# Crystals of space group I4/mmm: elastic constant C12 and elastic constant C33

Listed here are 8 crystals of space group I4/mmm with their elastic constant C12 and elastic constant C33, each obtained from a MACE-MPA-0 calculation in MACE.

\begin{tabular}{lrr}
\hline
crystal & C12 (GPa) & C33 (GPa) \\
\hline
Ni3Ru4 & 119 & 357 \\
TiTa2RuPb4O12 & 148 & 243 \\
HfTa2O6 & 316 & 530 \\
HfMn4Al8 & 44 & 187 \\
Li2Ta2PbO7 & 104 & 106 \\
V7Mn & 191 & 335 \\
ZrMn4Al8 & 39 & 179 \\
TiMn4Al8 & 29 & 178 \\
\hline
\end{tabular}

- With some exceptions, the crystals whose elastic constant C33 is higher also show a higher elastic constant C12.
- Against this trend, ZrMn4Al8 has a higher elastic constant C33 than Li2Ta2PbO7 (179 GPa and 106 GPa), but its elastic constant C12 of 39 GPa is lower than the 104 GPa of Li2Ta2PbO7.
- Averaged over the 3 crystals that contain aluminium, the elastic constant C12 is 37 GPa, compared with 176 GPa for all others.
- In the series TiMn4Al8 29 GPa, ZrMn4Al8 39 GPa, HfMn4Al8 44 GPa, where one element moves down its group, the elastic constant C12 rises at each step.